**Crystals that contain tellurium: mean nearest-neighbour distance, maximum zone-centre phonon frequency without LO shift and band gap**

The table lists mean nearest-neighbour distance, maximum zone-centre phonon frequency without LO shift and band gap for 19 crystals that contain tellurium, calculated with PBEsol in VASP.

```json
[
  {"crystal": "Ca2TeSe (R3m)", "mean nearest-neighbour distance (Å)": 2.875, "max. phonon at Γ, no LO shift (cm⁻¹)": 222.30, "band gap (eV)": 2.5},
  {"crystal": "BaSrTe2 (R-3m)", "mean nearest-neighbour distance (Å)": 3.363, "max. phonon at Γ, no LO shift (cm⁻¹)": 133.71, "band gap (eV)": 1.5},
  {"crystal": "MgZn3Te4 (P3m1)", "mean nearest-neighbour distance (Å)": 2.645, "max. phonon at Γ, no LO shift (cm⁻¹)": 282.24, "band gap (eV)": 1.3},
  {"crystal": "MgGaInTe4 (I-4)", "mean nearest-neighbour distance (Å)": 2.685, "max. phonon at Γ, no LO shift (cm⁻¹)": 250.68, "band gap (eV)": 1.2},
  {"crystal": "ZnAlInTe2S2 (C2)", "mean nearest-neighbour distance (Å)": 2.417, "max. phonon at Γ, no LO shift (cm⁻¹)": 428.77, "band gap (eV)": 0.9},
  {"crystal": "MgTe3 (P-42_1m)", "mean nearest-neighbour distance (Å)": 2.857, "max. phonon at Γ, no LO shift (cm⁻¹)": 235.36, "band gap (eV)": 0.4},
  {"crystal": "Cd4Te2SeS (P-42m)", "mean nearest-neighbour distance (Å)": 2.634, "max. phonon at Γ, no LO shift (cm⁻¹)": 243.21, "band gap (eV)": 0.4},
  {"crystal": "FeTeS (Pmn2_1)", "mean nearest-neighbour distance (Å)": 2.329, "max. phonon at Γ, no LO shift (cm⁻¹)": 359.09, "band gap (eV)": 0.3},
  {"crystal": "SnPbTe2 (P4/nmm)", "mean nearest-neighbour distance (Å)": 3.152, "max. phonon at Γ, no LO shift (cm⁻¹)": 103.15, "band gap (eV)": 0.2},
  {"crystal": "In2TeO2 (I4/mmm)", "mean nearest-neighbour distance (Å)": 2.412, "max. phonon at Γ, no LO shift (cm⁻¹)": 537.80, "band gap (eV)": 0.0},
  {"crystal": "LiAuTe (Cmcm)", "mean nearest-neighbour distance (Å)": 2.823, "max. phonon at Γ, no LO shift (cm⁻¹)": 249.08, "band gap (eV)": 0.0},
  {"crystal": "TlAuTe2 (I-4m2)", "mean nearest-neighbour distance (Å)": 2.862, "max. phonon at Γ, no LO shift (cm⁻¹)": 138.54, "band gap (eV)": 0.0},
  {"crystal": "Tl2Te5 (I4/m)", "mean nearest-neighbour distance (Å)": 2.922, "max. phonon at Γ, no LO shift (cm⁻¹)": 151.09, "band gap (eV)": 0.0},
  {"crystal": "CdSnTeSe (P4/mmm)", "mean nearest-neighbour distance (Å)": 2.964, "max. phonon at Γ, no LO shift (cm⁻¹)": 141.02, "band gap (eV)": 0.0},
  {"crystal": "AlInTe2 (Pnma)", "mean nearest-neighbour distance (Å)": 2.755, "max. phonon at Γ, no LO shift (cm⁻¹)": 345.21, "band gap (eV)": 0.0},
  {"crystal": "HfTeS (F-43m)", "mean nearest-neighbour distance (Å)": 2.641, "max. phonon at Γ, no LO shift (cm⁻¹)": 311.60, "band gap (eV)": 0.0},
  {"crystal": "Bi2Sb2Te3Se3 (C2/m)", "mean nearest-neighbour distance (Å)": 2.890, "max. phonon at Γ, no LO shift (cm⁻¹)": 173.44, "band gap (eV)": 0.0},
  {"crystal": "LiCoTe2 (R-3m)", "mean nearest-neighbour distance (Å)": 2.654, "max. phonon at Γ, no LO shift (cm⁻¹)": 247.02, "band gap (eV)": 0.0},
  {"crystal": "NiTe (NiAs type)", "mean nearest-neighbour distance (Å)": 2.613, "max. phonon at Γ, no LO shift (cm⁻¹)": 213.59, "band gap (eV)": 0.0}
]
```

Among these crystals, In2TeO2 has the highest maximum zone-centre phonon frequency without LO shift, 537.80 cm⁻¹, and SnPbTe2 has the lowest, 103.15 cm⁻¹. On the whole, mean nearest-neighbour distance and maximum zone-centre phonon frequency without LO shift move in opposite directions here: where the mean nearest-neighbour distance is larger, the maximum zone-centre phonon frequency without LO shift is mostly lower.

The tendency does not hold for AlInTe2 and NiTe. Although the mean nearest-neighbour distance of AlInTe2 is larger (2.755 Å compared with 2.613 Å), its maximum zone-centre phonon frequency without LO shift of 345.21 cm⁻¹ is higher than the 213.59 cm⁻¹ of NiTe. Averaged over the 4 crystals that contain indium, the maximum zone-centre phonon frequency without LO shift is 390.62 cm⁻¹, while the remaining crystals average 213.63 cm⁻¹.